Density, lattice parameter c, volume per atom and band gap of crystals of space group Pm

Each row is one of 6 crystals of space group Pm. The columns give density, lattice parameter c, volume per atom and band gap. Every value was calculated with HSE06+D3(BJ), using the unnamed code.

```
crystal   density (g/cm³)  c (Å)  volume per atom (Å³)  band gap (eV)
ZrTiS6                3.7  8.692                 18.59            1.4
HfTiS6                4.7  8.686                 18.47            1.4
Ga4Te3Se              5.6  8.412                 27.49            0.7
HfTiO6                6.3  7.018                 10.59            3.9
CdHg3O4              10.6  6.793                 15.20            1.5
NbSO                  4.9  5.794                 15.85            0.0
```

The trend is negative. A larger lattice parameter c usually comes with a lower density. HfTiO6 goes against this trend. Its lattice parameter c is larger than that of NbSO, 7.018 Å against 5.794 Å. Yet its density is higher, 6.3 g/cm³ against 4.9 g/cm³. Mean lattice parameter c: 6.535 Å for the 3 crystals that contain oxygen, 8.597 Å for all others.